For each of 12 point defects in crystals that contain bromine, the table lists the distance to the site's neighbours, maximum gap near the Fermi level and substitution energy. These are computed values, obtained with PBEsol as implemented in the unnamed plane-wave code.

| crystal | crystal structure | defect | mean distance to neighbours (Å) | max. gap near the Fermi level (eV) | substitution energy (eV) |
|---|---|---|---|---|---|
| K2BrClO6 | R3m | I-doped, cell of 40 atoms | 1.8270 | 3.55 | -1.157 |
| CdSbS2Br | C2/m | Al-doped, cell of 30 atoms | 2.4934 | 1.51 | -0.171 |
| AlAuAsBr | Cc | Ga-doped, cell of 32 atoms | 2.6554 | 1.38 | 0.506 |
| CsGeBr3 | R3m | Bi-doped, cell of 35 atoms | 2.8510 | 0.40 | 0.783 |
| K4BrCl3 | R-3m | Sr-doped, +1% biaxial strain in the (0001) plane, cell of 32 atoms | 2.9228 | 4.23 | 0.842 |
| AuBr | – | S-doped, sheet, cell of 36 atoms | 2.2602 | 1.79 | 0.968 |
| Cs2PtIBr3 | Amm2 | S-doped, cell of 28 atoms | 2.2096 | 1.01 | 1.533 |
| PbSbS2Br | C2/m | P-doped, cell of 30 atoms | 2.7285 | 0.79 | 1.666 |
| KZn2BBr2O3 | R32 | S-doped, cell of 36 atoms | 1.8600 | 3.41 | 2.839 |
| Cs3RbI2Br2 | R-3m | S-doped, cell of 32 atoms | 3.6177 | 3.24 | 2.885 |
| K4Br3Cl | Im-3m | S-doped, cell of 32 atoms | 3.3268 | 3.45 | 3.108 |
| NbBr2O | – | Sb-doped, sheet, cell of 32 atoms | 2.1484 | 0.49 | 3.891 |

The maximum gap near the Fermi level ranges from 0.40 eV for Bi-doped CsGeBr3 to 4.23 eV for Sr-doped K4BrCl3. In this table, the substitution energy and the maximum gap near the Fermi level show no clear relation. If we separate the 4 crystals that contain potassium from the rest, their mean maximum gap near the Fermi level is 3.66 eV, against 1.33 eV for the rest.